Below are the Young's modulus and volume per atom of 15 crystals of space group I-4. We calculated them with PET-OMAD-S+D3(BJ), using UPET.

```
crystal     Young's modulus (GPa)  volume per atom (Å³)
LiAlSi2N4                  291.05                 9.469
AlCuSi2N4                  293.01                 9.649
NaAlSi2N4                  203.44                10.225
AlAgSi2N4                  247.21                10.344
SiGe5N8                    262.28                10.829
Si5GeC4                    259.48                11.750
Mg2SiSnN4                  170.72                11.990
Al5AsP4                    105.53                20.378
Zn2SiGeAs4                 103.17                21.213
BiPS4                       46.91                21.729
InPS4                       46.96                22.106
CaMgAlAgS4                  28.33                22.532
GaAg2BTe4                   49.89                25.839
Zn2SiGeSb4                  71.25                26.581
CaMgPb2P4                   26.32                27.231
```

The largest volume per atom belongs to CaMgPb2P4, with 27.231 Å³. The smallest volume per atom belongs to LiAlSi2N4, with 9.469 Å³. Compare the Young's modulus with the volume per atom. In most cases the crystal whose Young's modulus is higher has the smaller volume per atom. Compare Zn2SiGeSb4 and BiPS4. Zn2SiGeSb4 has the higher Young's modulus, 71.25 GPa against 46.91 GPa. But its volume per atom, 26.581 Å³, is larger than the 21.729 Å³ of BiPS4. SiGe5N8 and NaAlSi2N4 also break the pattern. SiGe5N8 has the higher Young's modulus, at 262.28 GPa against 203.44 GPa. Yet its volume per atom is larger: 10.829 Å³ against 10.225 Å³. Split the table in two. The 6 crystals that contain nitrogen have a mean volume per atom of 10.418 Å³. The others have a mean of 22.151 Å³.